## Calculated lattice parameter c, density and mean nearest-neighbour distance of crystals of space group R-3 that contain oxygen

For 6 crystals of space group R-3 that contain oxygen, the lattice parameter c, density and mean nearest-neighbour distance were calculated with PBEsol+U using SIESTA 5.4.2. The results are given in the table below. The mean atomic mass in the table was obtained from the chemical formula and was not a result of the calculations.

| crystal | c (Å) | mean atomic mass (u) | density (g/cm³) | mean nearest-neighbour distance (Å) |
|---|---|---|---|---|
| CaSnO3 | 15.2261 | 41.36 | 5.1 | 2.1246 |
| Na6CuAgO4 | 14.0373 | 31.11 | 3.4 | 2.1039 |
| CaTiO3 | 14.9748 | 27.19 | 3.7 | 1.9896 |
| Li2HfMoO6 | 14.0893 | 38.43 | 6.0 | 1.9486 |
| Li2MoSnO6 | 14.0616 | 32.45 | 5.0 | 1.9428 |
| Li2TiMoO6 | 13.4313 | 25.37 | 4.2 | 1.9364 |

With 15.2261 Å, CaSnO3 showed the largest lattice parameter c of all entries. At the other end, the lattice parameter c of Li2TiMoO6 was 13.4313 Å. Crystals with a higher mean atomic mass generally had a larger lattice parameter c, although the trend was not strict. For Li2MoSnO6 and CaTiO3, the relation was reversed: Li2MoSnO6 had the higher mean atomic mass (32.45 u, compared with 27.19 u), yet its lattice parameter c (14.0616 Å) was smaller than that of CaTiO3 (14.9748 Å).